Calculated effective hole mass and minimum direct gap for crystals of three elements

The effective hole mass and minimum direct gap given below were computed for 11 crystals of three elements at the WC level, with SIESTA 5.4.2 used for all runs.

```
crystal   structure  hole mass (mₑ)  minimum direct gap (eV)
Sr3P2O8        R-3m            1.86                     5.79
Sr2Br2O        Cmmm            1.32                     3.49
NaLaSe2        R-3m            1.15                     2.58
Li7AgO4        P2/m            2.27                     2.42
MgHgO2         R-3m            1.30                     2.24
Al6AsP5        C222            0.31                     1.41
YAl3N4        Pm-3m            0.40                     1.39
MgCd3Te4       Amm2            0.20                     1.05
MgCd3Se4       Amm2            0.27                     0.98
Al4Sb3P       P-43m            0.19                     0.91
B5Sb4As         R3m            0.21                     0.86
```

In terms of minimum direct gap, Sr3P2O8 comes out on top with 5.79 eV, and B5Sb4As at the bottom with 0.86 eV. A larger minimum direct gap mostly goes together with a larger effective hole mass in this table. A counterexample is given by Sr2Br2O and Li7AgO4. Although Sr2Br2O has the larger minimum direct gap (3.49 eV against 2.42 eV), a smaller effective hole mass is obtained for it (1.32 mₑ against 2.27 mₑ). When only the 4 crystals that contain oxygen are considered, the mean minimum direct gap is 3.49 eV. The rest average 1.31 eV.